We calculated the formation energy, net spin moment per atom, transverse speed of sound and longitudinal speed of sound of 6 crystals that contain praseodymium with PBE. The calculations were run in VASP. The results are in the table.

\begin{tabular}{lrrrr}
\hline
crystal & formation energy (eV/atom) & net moment per atom (μB) & transverse speed of sound (km/s) & longitudinal speed of sound (km/s) \\
\hline
PrMg3 (Fm-3m) & -0.05 & 0.6 & 2.8 & 4.7 \\
PrMg2Cd (Heusler) & -0.16 & 0.6 & 1.9 & 3.4 \\
PrCd3 (Fm-3m) & -0.31 & 0.6 & 1.4 & 2.9 \\
PrMgCd2 (Heusler) & -0.32 & 0.6 & 1.9 & 3.5 \\
PrTl3 (Cu3Au type) & -0.34 & 0.6 & 1.4 & 2.6 \\
Pr2TiAlO6 (R-3) & -3.25 & 0.5 & 3.2 & 6.1 \\
\hline
\end{tabular}

Taking only the 3 crystals that contain cadmium, the mean transverse speed of sound is 1.7 km/s. Taking all the others, it is 2.5 km/s. The longitudinal speed of sound and the transverse speed of sound tend to rise together. A crystal with a higher longitudinal speed of sound usually has a higher transverse speed of sound too.